For 13 films with (001) faces, the work function and density of states near the Fermi level were calculated with HSE06, using the unnamed code, and the results are collected in the following table. Prior to these calculations, each crystal structure was relaxed with r2SCAN.

```
crystal        crystal structure    film  work function (eV)  DOS within 0.2 eV of the Fermi level (states/eV per atom)
CrAl(001)                 P4/nmm  11.6 Å               3.247                                                      0.126
Ti2AlO5(001)                Cmcm   4.8 Å               3.418                                                      0.365
BaPt4Si4(001)               I4/m   6.9 Å               4.099                                                      0.394
HfCo4Ge6(001)              I-42m   4.3 Å               5.019                                                      0.411
CaRu4Sn6(001)              I-42m   9.8 Å               4.666                                                      0.441
NbNi4P2(001)            P4_2/mnm   5.3 Å               4.662                                                      0.481
CuPSe(001)                  Pnma   8.0 Å               5.338                                                      0.482
V4Pd5(001)                I4/mmm   7.4 Å               4.290                                                      0.534
LaRhSi(001)                P2_13   9.5 Å               3.133                                                      0.558
AlPd8(001)                I4/mmm   3.9 Å               4.805                                                      0.622
Ta8Au(001)                I4/mmm   6.8 Å               4.072                                                      0.672
Nb2W(001)                 I4/mmm  19.4 Å               3.886                                                      0.754
Sr2AlO4(001)              I4/mmm  18.7 Å               4.664                                                      0.766
```

The work function and the density of states near the Fermi level appear to vary independently of each other in this set. A similar work function does not guarantee a similar density of states near the Fermi level. For CaRu4Sn6(001) and Sr2AlO4(001), the work function is 4.666 eV and 4.664 eV, but the density of states near the Fermi level is 0.441 states/eV per atom and 0.766 states/eV per atom. The density of states near the Fermi level ranges from 0.126 states/eV per atom for CrAl(001) to 0.766 states/eV per atom for Sr2AlO4(001).